Electron affinity and minimum direct gap computed for a set of films with (100) faces that contain phosphorus

The table lists electron affinity and minimum direct gap for 17 films with (100) faces that contain phosphorus, calculated with PBE in Quantum ESPRESSO 7.5.

```
crystal          crystal structure                    film  electron affinity (eV)  minimum direct gap (eV)
AlGa3InP5(100)                   –  9 Å, In at the surface                    3.24                      1.4
AlGa4P5(100)                   I-4                  13.1 Å                    3.45                      1.4
Na3PSe4(100)               P-42_1c                   7.4 Å                    3.65                      2.0
In3SbP2(100)                 I-4m2                   4.4 Å                    3.71                      1.0
Ga2SbP(100)                 Pmn2_1                   4.1 Å                    3.72                      1.6
Ga3SbAsP(100)                 Imm2                   8.2 Å                    4.01                      0.6
Ga4AsP2N(100)                    –   8 Å, N at the surface                    4.04                      1.3
Al2Ga3AsP4(100)               Imm2                   7.9 Å                    4.10                      1.3
Al2GaAs2P(100)               I-4m2                   8.0 Å                    4.16                      1.6
Al5As2P3(100)                    –  8 Å, As at the surface                    4.24                      1.4
In5As4P(100)                 I-4m2                   6.5 Å                    4.39                      0.9
In5AsP4(100)                 I-4m2                   6.4 Å                    4.47                      1.0
Ga5Sb2As2P(100)               Imm2                   6.3 Å                    4.58                      0.6
AlGa2P2N(100)                 Imm2                   7.3 Å                    4.66                      0.5
Al2GaP2N(100)                I-4m2                   5.5 Å                    4.67                      0.5
Al2Ga3P5(100)                I-4m2                   5.8 Å                    5.02                      0.7
Al2AsP(100)                  P-4m2                   6.0 Å                    5.09                      0.6
```

- There is a general tendency for a larger electron affinity to go with a smaller minimum direct gap.
- The tendency does not hold for Al2GaAs2P(100) and In3SbP2(100). Although the electron affinity of Al2GaAs2P(100) is larger (4.16 eV compared with 3.71 eV), its minimum direct gap of 1.6 eV is larger than the 1.0 eV of In3SbP2(100).
- Here, too, the tendency does not hold. For In5AsP4(100), the electron affinity is larger than for Ga3SbAsP(100) (4.47 eV and 4.01 eV), whereas the minimum direct gap is larger (1.0 eV and 0.6 eV).
- For Na3PSe4(100) and In3SbP2(100), the electron affinity is nearly equal (3.65 eV against 3.71 eV), whereas the minimum direct gap differs markedly (2.0 eV against 1.0 eV).